We calculated the mean nearest-neighbour distance and surface energy of 10 films that contain aluminium with PET-MAD-S 1.6+D3(BJ), running UPET, and the values are set out in the table below.

```
crystal           crystal structure    film  mean nearest-neighbour distance (Å)  surface energy (J/m²)
AlBN2(11-20)                    R3m   7.1 Å                               1.5911                   1.61
Li5AlO4(010)                   Pmmn   6.4 Å                               1.8000                   1.41
Al2In2AsN3(010)                  Cm   5.3 Å                               1.9798                   1.25
Al3GaAsP3(11-20)                R3m   5.8 Å                               2.3398                   1.12
YAlN2(11-20)                   P3m1   8.6 Å                               1.9780                   1.10
AlP(10-10)                 wurtzite  16.7 Å                               2.3306                   1.05
Al2BAsP2(100)                 I-4m2   3.6 Å                               2.0956                   0.76
AlGa3Bi2As2(010)                 Cm  10.8 Å                               2.5155                   0.60
AlIn4Sb5(100)                  Imm2   9.1 Å                               2.7470                   0.60
BaAl2Te4(100)                  I422  12.7 Å                               2.7577                   0.30
```

- Crystals with a higher surface energy tended to have a smaller mean nearest-neighbour distance.
- An exception was found in Al3GaAsP3(11-20) and Al2BAsP2(100). Although the surface energy was higher for Al3GaAsP3(11-20) (1.12 J/m²) than for Al2BAsP2(100) (0.76 J/m²), the mean nearest-neighbour distance of Al3GaAsP3(11-20) was larger: 2.3398 Å against 2.0956 Å.
- Among the crystals of the table, AlBN2(11-20) had the highest surface energy, at 1.61 J/m², and BaAl2Te4(100) the lowest, at 0.30 J/m².